## Comparison of volume per atom and density across crystals of space group F-43m

The table below lists the volume per atom and density of 10 crystals of space group F-43m, as calculated with PBE in the unnamed code. Unlike the other columns, the mean atomic mass is obtained from the formula alone and was not calculated.

```
crystal  volume per atom (Å³)  density (g/cm³)  mean atomic mass (u)
SnO2                    20.36             4.10                 50.24
Mg5Se                   41.17             1.35                 33.42
Si2Sn                   22.01             4.40                 58.29
Sc5Mo                   35.12             2.53                 53.46
SiAs3                   22.34             4.70                 63.21
BiH4                     8.97             7.89                 42.60
SiGe5                   32.61             3.32                 65.21
PdBiC4                  12.72             7.91                 60.57
MgBPS4                  28.95             1.59                 27.76
Ge6N                    26.02             4.10                 64.26
```

At one end of the range lies Mg5Se, whose volume per atom of 41.17 Å³ is the largest in the table. At the other end lies BiH4, with 8.97 Å³. Crystals with a higher density are generally found to have a smaller volume per atom, although the trend is not followed in every case. If SiAs3 is compared with SnO2, the tendency is seen to be reversed. The density of SiAs3 (4.70 g/cm³) is higher than that of SnO2 (4.10 g/cm³), whereas its volume per atom (22.34 Å³) is larger than that of SnO2 (20.36 Å³). It may be asked why SiAs3 is denser than SnO2 despite its larger volume per atom. The answer lies in the mean atomic mass, which is 63.21 u for SiAs3 and 50.24 u for SnO2. Density being mass per volume, the heavier atoms decide the comparison.